## Minimum direct gaps of crystals that contain magnesium

The following values of the minimum direct gaps refer to 12 crystals that contain magnesium and were obtained from LDA calculations performed with CP2K 2026.2. Relaxation of the crystal structures had been carried out beforehand with PBEsol. No calculation enters the mean atomic mass, which is determined by the formula of each crystal.

| crystal | structure | mean atomic mass (u) | minimum direct gap (eV) |
|---|---|---|---|
| MgZn4CdO6 | P3m1 | 41 | 0.27 |
| MgGa3InCdO8 | R3m | 42 | 1.83 |
| MgGeO3 | R-3 | 29 | 3.92 |
| Mg3SeS2 | P31m | 36 | 2.73 |
| MgZn2O3 | P-3m1 | 34 | 1.79 |
| Mg2SiO4 | Pnma | 20 | 4.59 |
| MgZn3HgS5 | R3m | 58 | 0.78 |
| Mg6SeS5 | P3m1 | 32 | 2.38 |
| MgCr2O4 | I4_1/amd | 27 | 1.22 |
| Mg2SiO4 | P-3m1 | 20 | 4.52 |
| MgZn2O3 | Imm2 | 34 | 1.33 |
| MgCdSeS | R3m | 62 | 1.09 |

Of all entries, the minimum direct gap is largest for Mg2SiO4 (Pnma) and smallest for MgZn4CdO6, the values being 4.59 eV and 0.27 eV respectively. For most pairs of crystals in the table, the one with the higher mean atomic mass has the smaller minimum direct gap. Mg3SeS2 and MgCr2O4 illustrate that the relation is not strict: Mg3SeS2 has the higher mean atomic mass of the two (36 u against 27 u), yet the larger minimum direct gap (2.73 eV against 1.22 eV). The 4 crystals that contain zinc have a mean minimum direct gap of 1.04 eV, against 2.79 eV for the remaining entries.